## Point defects in crystals that contain tellurium: distance to the site's neighbours and maximum gap near the Fermi level

All distance to the site's neighbours and maximum gap near the Fermi level values in the following table come from PBE calculations in GPAW. The table covers 13 point defects in crystals that contain tellurium.

```
crystal    crystal structure                                                                 defect  mean distance to neighbours (Å)  max. gap near the Fermi level (eV)
Zn2Cd3Te5               Imm2                                                                 20% Cl                            2.706                               0.203
CdTe             zinc blende                                             Sb-doped, cell of 32 atoms                            2.778                               0.525
GeBiSbTe4                  –                                                          25% As, sheet                            2.983                               0.585
Cu3TeS3Cl                 Cm  Se-doped, +0.5% biaxial strain in the (11-20) plane, cell of 32 atoms                            2.384                               0.598
PtTe2                      –                                                        14.3% In, sheet                            2.971                               0.630
GeTe                       –                                                        5.56% Sb, sheet                            3.008                               0.685
Zn4Te3S                P-43m                                                               12.5% Cu                            2.531                               0.791
Zn2TeSe                P-4m2                                              I-doped, cell of 32 atoms                            2.882                               0.818
ZnTe             zinc blende                                                                 25% As                            2.450                               1.133
Cs2Na2TeS               P4mm                                             Sb-doped, cell of 24 atoms                            3.229                               1.234
WTeSe                      –                                                        8.33% Nb, sheet                            2.687                               1.300
Al2TeSe                    –                                       I-doped, sheet, cell of 36 atoms                            2.827                               1.622
K2Te            antifluorite                                              I-doped, cell of 24 atoms                            3.757                               1.870
```

The maximum gap near the Fermi level ranges from 0.203 eV for Zn2Cd3Te5 with 20% Cl up to 1.870 eV for I-doped K2Te. The maximum gap near the Fermi level and distance to the site's neighbours columns show no clear relation to each other. If I take only the 3 crystals that contain selenium, the mean maximum gap near the Fermi level is 1.247 eV. Without them it is 0.825 eV.